Calculated maximum atomic spin moment and volume per atom for crystals that contain zirconium

For 9 crystals that contain zirconium, the table gives the maximum atomic spin moment and volume per atom as calculated with PBE in VASP 6.6.1. The mean atomic mass does not come from the calculations. It follows from the formula.

```
crystal    structure  mean atomic mass (u)  max. spin moment of an atom (μB)  volume per atom (Å³)
ZrRuPb2O6       C2/m                 70.27                              1.38                 13.49
ZrNiSi          Pnma                 59.33                              0.00                 15.01
Zr9V4Rh     P6_3/mmc                 80.55                              0.00                 19.93
Zr9Co2P4      P4/mbm                 70.85                              0.01                 17.80
Zr2Fe4Ge5       Ibam                 69.91                              2.17                 14.98
Zr2Cr3Ru    P6_3/mmc                 73.25                              0.00                 15.46
ZrCo3B4       P6_3/m                 38.91                              0.00                  9.22
ZrCr4P2     P4_2/mnm                 51.59                              0.00                 12.93
ZrTiMn2O6         R3                 34.50                              4.42                 11.70
```

Zr9V4Rh has the largest volume per atom in the table, 19.93 Å³, and ZrCo3B4 has the smallest volume per atom, 9.22 Å³. Crystals with a larger volume per atom mostly have a higher mean atomic mass as well. ZrNiSi and ZrRuPb2O6 break the tendency. The volume per atom is larger for ZrNiSi (15.01 Å³, against 13.49 Å³), while the mean atomic mass is lower for ZrNiSi (59.33 u, against 70.27 u).